### Computed minimum direct gaps of crystals that contain lead

For 10 crystals that contain lead, HSEsol calculations in VASP yield the minimum direct gaps shown in the table. Before these runs, r2SCAN+rVV10 relaxes each crystal structure. The calculations do not produce the mean atomic mass. The formula determines it.

```
crystal   structure  mean atomic mass (u)  minimum direct gap (eV)
PbBi2Te4       R-3m                 162.2                    0.904
ScPbPBr2      P-6m2                  88.6                    1.658
PbIF         P4/nmm                 117.7                    2.473
PbSe      rock salt                 143.1                    0.674
PbS       rock salt                 119.6                    0.702
CdPbO2       P4/nmm                  87.9                    2.417
PbSe           Cmcm                 143.1                    1.333
Pb2TeSe      Pmn2_1                 155.2                    0.820
ScPbPCl2      P-6m2                  70.8                    1.627
ScPbPI2       P-6m2                 107.4                    1.379
```

In general, where the mean atomic mass is higher, the minimum direct gap is smaller. The trend fails for PbIF against ScPbPCl2: PbIF leads in mean atomic mass (117.7 u against 70.8 u), but its minimum direct gap is larger (2.473 eV against 1.627 eV). Crystals that contain selenium, 3 in all, average 0.942 eV in minimum direct gap, against 1.594 eV for the remainder. PbIF tops the table in minimum direct gap with 2.473 eV. PbSe (rock salt) sits at the bottom with 0.674 eV. Along ScPbPCl2 1.627 eV, ScPbPBr2 1.658 eV, ScPbPI2 1.379 eV, where only one element moves down its group, the minimum direct gap neither rises nor falls all the way. Whether all of these crystals can be made lies outside what these calculations show, and some of them exist only on paper.